This table gathers the volume per atom, shear modulus and bulk modulus of 14 crystals that contain zinc, all computed at the PET-OMat-S level with UPET 0.3.1.

<table>
<tr><th>crystal</th><th>structure</th><th>volume per atom (Å³)</th><th>shear modulus (GPa)</th><th>bulk modulus (GPa)</th></tr>
<tr><td>Mg3ZnCd4Te5Se3</td><td>Pm</td><td>32.1</td><td>14.3</td><td>38.3</td></tr>
<tr><td>ZnPbTe2</td><td>R-3m</td><td>29.3</td><td>10.1</td><td>44.7</td></tr>
<tr><td>ZnCd3Se3S</td><td>R3m</td><td>27.3</td><td>18.4</td><td>48.8</td></tr>
<tr><td>Sr2ZnP2</td><td>Ibam</td><td>25.4</td><td>25.5</td><td>48.4</td></tr>
<tr><td>Zn3HgSe4</td><td>P-4m2</td><td>25.3</td><td>23.3</td><td>52.0</td></tr>
<tr><td>ZnIn2S4</td><td>Ama2</td><td>25.0</td><td>18.7</td><td>32.2</td></tr>
<tr><td>Zn2CdHgS4</td><td>P3m1</td><td>23.3</td><td>22.5</td><td>57.8</td></tr>
<tr><td>Zn2Ge2As3P</td><td>C2</td><td>22.7</td><td>40.1</td><td>61.8</td></tr>
<tr><td>ZnIn3Pt2</td><td>R3m</td><td>21.6</td><td>15.0</td><td>88.3</td></tr>
<tr><td>Zn3Pt3Sn2</td><td>Pmm2</td><td>17.7</td><td>20.4</td><td>91.1</td></tr>
<tr><td>ZnRh</td><td>CsCl type</td><td>13.8</td><td>68.6</td><td>165.6</td></tr>
<tr><td>Mn3ZnF8</td><td>P-42m</td><td>12.1</td><td>20.2</td><td>86.7</td></tr>
<tr><td>Mn3Zn2Co6Sb</td><td>P-3m1</td><td>12.1</td><td>84.5</td><td>161.4</td></tr>
<tr><td>Zn2SiGeN4</td><td>Pc</td><td>11.1</td><td>104.5</td><td>176.0</td></tr>
</table>

Of all the entries, Mg3ZnCd4Te5Se3 shows the largest volume per atom and Zn2SiGeN4 the smallest: 32.1 Å³ against 11.1 Å³. Crystals with a higher bulk modulus tend, on the whole, to have a smaller volume per atom. The tendency does not hold everywhere. For ZnCd3Se3S, the bulk modulus is 48.8 GPa, above the 32.2 GPa of ZnIn2S4, but the volume per atom of ZnCd3Se3S, 27.3 Å³, is larger than that of ZnIn2S4, 25.0 Å³. ZnIn3Pt2 and Mn3ZnF8 have nearly the same bulk modulus, 88.3 GPa and 86.7 GPa, but clearly different volumes per atom: 21.6 Å³ and 12.1 Å³. For the 3 members of the table that contain selenium, the mean volume per atom comes to 28.2 Å³. The other crystals reach a mean of 19.5 Å³.